Results for crystals that contain ruthenium: elastic constant C13 and Poisson's ratio

The table lists the elastic constant C13 and Poisson's ratio of 9 crystals that contain ruthenium, calculated with PBEsol in the unnamed code.

```
crystal             C13 (GPa)  Poisson's ratio
LaCd2Ru2B (P4/mmm)       91.4           0.2974
AlCuRu2 (I-4m2)         214.3           0.3600
TaCo2Ru (P4/mmm)        204.5           0.2850
HfRuN (P3m1)            154.4           0.3619
Al5CoRu4 (P4/mmm)       154.2           0.2750
RuGe2 (I4/mcm)          108.2           0.2943
Al3NiCuRu (P3m1)         93.3           0.3647
Ti5Ru4W (P4/mmm)        134.4           0.2966
TaRuWC (P-6m2)          199.6           0.3069
```

The elastic constant C13 and the Poisson's ratio showed no evident connection across these crystals. The elastic constant C13 hardly differed between HfRuN (154.4 GPa) and Al5CoRu4 (154.2 GPa), while the Poisson's ratio did: 0.3619 against 0.2750.